The densities of states near the Fermi level of crystals that contain germanium from calculation

The following table gives 10 crystals that contain germanium together with their densities of states near the Fermi level, as obtained from WC calculations run in Quantum ESPRESSO 7.5. Keep in mind that a different method, LDA, was used to relax the crystal structures before these calculations were done. The mean atomic mass was not obtained from the calculations but simply worked out from each formula.

| crystal | structure | DOS within 0.2 eV of the Fermi level (states/eV per atom) | mean atomic mass (u) |
|---|---|---|---|
| Si3Ge2C | P3m1 | 0.14 | 40.3 |
| NiIrSiGe | Pmn2_1 | 0.18 | 87.9 |
| Ge2Pb3C | P3m1 | 0.22 | 129.8 |
| NiPtSiGe | Pmn2_1 | 0.26 | 88.6 |
| NiPdSiGe | Pmn2_1 | 0.26 | 66.5 |
| Ni4SiGe3 | Pm | 0.28 | 60.1 |
| CoNiSiGe | Pmn2_1 | 0.32 | 54.6 |
| ZrHfSiGe | Pmm2 | 0.38 | 92.6 |
| ZrVSiGe | Pmm2 | 0.54 | 60.7 |
| CoGe2 | Cmmm | 0.66 | 68.1 |

If you compare the density of states near the Fermi level with the mean atomic mass crystal by crystal, no clear trend appears. The density of states near the Fermi level ranges from 0.14 states/eV per atom for Si3Ge2C up to 0.66 states/eV per atom for CoGe2. Compare Ni4SiGe3 and ZrVSiGe. Their mean atomic mass is very similar, 60.1 u against 60.7 u, while the density of states near the Fermi level is 0.28 states/eV per atom for Ni4SiGe3 and 0.54 states/eV per atom for ZrVSiGe.